**Calculated work function, mean nearest-neighbour distance and density of states near the Fermi level of films with (001) faces**

For 10 films with (001) faces, the table gives the work function, mean nearest-neighbour distance and density of states near the Fermi level. These are calculated values, obtained with optB88-vdW in SIESTA 5.4.2.

```
crystal         crystal structure                     film  work function (eV)  mean nearest-neighbour distance (Å)  DOS within 0.2 eV of the Fermi level (states/eV per atom)
Ag3Sn(001)                   Pmmn                   10.5 Å                 4.4                                 2.93                                                       0.31
ScAg2(001)                 I4/mmm                   13.5 Å                 4.3                                 2.93                                                       0.79
CdAg2(001)                   Immm                    9.0 Å                 4.2                                 2.90                                                       0.27
Pt2Mo(001)                      –  12 Å, Pt at the surface                 5.5                                 2.74                                                       0.90
Pd2Pt4Mo3(001)                  –  12 Å, Pd at the surface                 5.1                                 2.74                                                       0.98
Ag2Pt4Mo3(001)                  –  12 Å, Ag at the surface                 4.6                                 2.73                                                       0.80
Ni2Pt4Mo3(001)                  –  12 Å, Ni at the surface                 4.9                                 2.64                                                       1.08
Cu4SnSb(001)                    –  12 Å, Sn at the surface                 4.4                                 2.62                                                       0.36
Cu4SbAs(001)                    –  12 Å, As at the surface                 4.6                                 2.58                                                       0.44
TiCuSi(001)                     –   9 Å, Si at the surface                 3.4                                 2.56                                                       0.74
```

If you sort the crystals by density of states near the Fermi level, the work function mostly increases along with it, though a few crystals break the pattern. The trend does not hold for TiCuSi(001) and Ag3Sn(001). With 0.74 states/eV per atom against 0.31 states/eV per atom, TiCuSi(001) has the higher density of states near the Fermi level, and still its work function, at 3.4 eV, is smaller than that of Ag3Sn(001), at 4.4 eV. The density of states near the Fermi level is highest for Ni2Pt4Mo3(001), with 1.08 states/eV per atom, and lowest for CdAg2(001), with 0.27 states/eV per atom.